Calculated density and volume per atom across crystals of space group P1

Calculations with PET-OMAD-S+D3(BJ) in UPET 0.3.1 supply the density and volume per atom of 18 crystals of space group P1, which the following table sets side by side. The formula alone fixes the mean atomic mass, so this column is not a computed result.

| crystal | density (g/cm³) | mean atomic mass (u) | volume per atom (Å³) |
|---|---|---|---|
| ZnCu2SnSe3S | 5.726 | 73 | 21.032 |
| ZnCu2SnSeS3 | 5.175 | 61 | 19.506 |
| Al2GaInSb4 | 5.152 | 91 | 29.230 |
| AlGa7In4As6P6 | 4.965 | 67 | 22.430 |
| AlIn3As2P2 | 4.917 | 73 | 24.619 |
| ScAlGa2O6 | 4.829 | 31 | 10.569 |
| Al2In2SbAs2P | 4.829 | 73 | 25.196 |
| SiGe3Se4S4 | 4.224 | 58 | 22.606 |
| Al5In3As4P4 | 4.121 | 56 | 22.741 |
| SiGeSe2S2 | 3.993 | 54 | 22.371 |
| AlGaInP3 | 3.958 | 51 | 21.286 |
| Li4AlGa3O8 | 3.943 | 24 | 10.314 |
| Si3GeSe4S4 | 3.764 | 50 | 22.097 |
| NaLi3VInO6 | 3.613 | 25 | 11.704 |
| Mg5ZnAl4N8 | 3.563 | 23 | 10.534 |
| H2SeO3 | 3.384 | 21 | 10.549 |
| Na3LiVInO6 | 3.364 | 28 | 13.890 |
| H2SO3 | 2.081 | 14 | 10.913 |

The volume per atom ranges from 10.314 Å³ for Li4AlGa3O8 up to 29.230 Å³ for Al2GaInSb4. Crystals with a larger volume per atom mostly have a higher mean atomic mass as well. With a volume per atom of 22.741 Å³, Al5In3As4P4 outranks ZnCu2SnSe3S at 21.032 Å³. Its mean atomic mass, however, comes out lower: 56 u for Al5In3As4P4 against 73 u for ZnCu2SnSe3S.